## Elastic constant C13 and maximum zone-centre phonon frequency without LO shift of crystals that contain arsenic

Calculations with PET-OMAD-S in UPET 0.3.1 give the elastic constant C13 and maximum zone-centre phonon frequency without LO shift for the 18 crystals that contain arsenic in the table below. The mean atomic mass is not a result of the calculations. It follows directly from the formula of each crystal.

```
crystal       structure  mean atomic mass (u)  C13 (GPa)  max. phonon at Γ, no LO shift (cm⁻¹)
Al2GaInBAs5         R3m                  62.4      37.68                                614.04
Mg2AsH           P4/mmm                  31.1      16.83                                885.42
SrZn2AsP           P4mm                  64.9      34.73                                314.48
Al3Sb2As          I-4m2                  66.6      40.89                                342.91
MgPbAs2            P3m1                  95.3      18.61                                312.36
AlInBiAs            R3m                 106.4      27.87                                330.23
LiAsSe2             R3m                  60.0      19.18                                277.99
Ga4In3As5N2         R3m                  73.3      42.64                                572.19
Ga4InSb3As2         R3m                  90.9      28.93                                244.06
Ga3AsP2           I-4m2                  57.7      54.22                                353.64
K2Be2BiAs         P-6m2                  63.4       7.95                                549.17
BaRu2As2         I4/mmm                  97.9      56.29                                277.20
Al3Ga5Sb3As5       P3m1                  73.1      29.04                                347.05
MgReAs2             R3m                  90.1      43.30                                303.77
Cd3Ag3AsP2          P-6                  88.6      68.40                                249.49
Al3AsP2           I-4m2                  36.3      59.86                                431.01
In2CuAsTe2        I-4m2                 103.9      42.07                                205.84
CaCd2BiAs          P3m1                 109.8      26.62                                162.77
```

Crystals with a higher mean atomic mass mostly have a lower maximum zone-centre phonon frequency without LO shift. AlInBiAs and Cd3Ag3AsP2 go against the tendency. Although the mean atomic mass of AlInBiAs is higher (106.4 u versus 88.6 u), its maximum zone-centre phonon frequency without LO shift is higher than that of Cd3Ag3AsP2 (330.23 cm⁻¹ versus 249.49 cm⁻¹). Likewise, Ga4In3As5N2 has a higher mean atomic mass than LiAsSe2 (73.3 u and 60.0 u), while its maximum zone-centre phonon frequency without LO shift is higher: 572.19 cm⁻¹ for Ga4In3As5N2 and 277.99 cm⁻¹ for LiAsSe2. The maximum zone-centre phonon frequency without LO shift is highest for Mg2AsH, at 885.42 cm⁻¹, and lowest for CaCd2BiAs, at 162.77 cm⁻¹. These calculations say nothing about whether each crystal can be made. Several are known only on paper.